The numbers below are calculated, not measured: mean nearest-neighbour distance, density of states near the Fermi level and work function for 12 films that contain iridium, obtained with PBEsol in the unnamed code.

\begin{tabular}{lrrrrr}
\hline
crystal & crystal structure & film & mean nearest-neighbour distance (Å) & DOS within 0.2 eV of the Fermi level (states/eV per atom) & work function (eV) \\
\hline
Ti2CoIrSi4(100) & – & 8 Å, Co at the surface & 2.37 & 0.7 & 4.7 \\
Ni3Pd5Ir2Ge10(100) & – & 9 Å, Ir at the surface & 2.42 & 0.5 & 4.8 \\
Al6Cu3Ir(11-20) & P3m1 & 8.3 Å & 2.45 & 0.3 & 4.7 \\
Co3IrRu2(10-10) & P-3m1 & 4.5 Å & 2.43 & 1.4 & 4.7 \\
Pd2Ir7Ru5Si14(110) & – & 15 Å, Pd at the surface & 2.48 & 0.6 & 4.8 \\
Co3Ni5Ir2Si20(11-20) & – & 9 Å, Ir at the surface & 2.30 & 0.3 & 5.0 \\
AgIrSi2(100) & Pmn2\_1 & 7.1 Å & 2.38 & 0.3 & 4.7 \\
Lu4Zn2CuIr(10-10) & R-3m & 6.9 Å & 2.79 & 0.6 & 3.4 \\
Ga3Ir(100) & P4\_2/mnm & 9.7 Å & 2.44 & 0.4 & 4.8 \\
CoNiIrSi6(100) & Imm2 & 3.8 Å & 2.30 & 0.5 & 4.8 \\
TiIrSi2(100) & Pmn2\_1 & 7.8 Å & 2.43 & 0.6 & 4.8 \\
IrRuSiGe(110) & P4mm & 10.3 Å & 2.50 & 0.5 & 4.9 \\
\hline
\end{tabular}

There is no clear trend linking mean nearest-neighbour distance and work function among the entries here.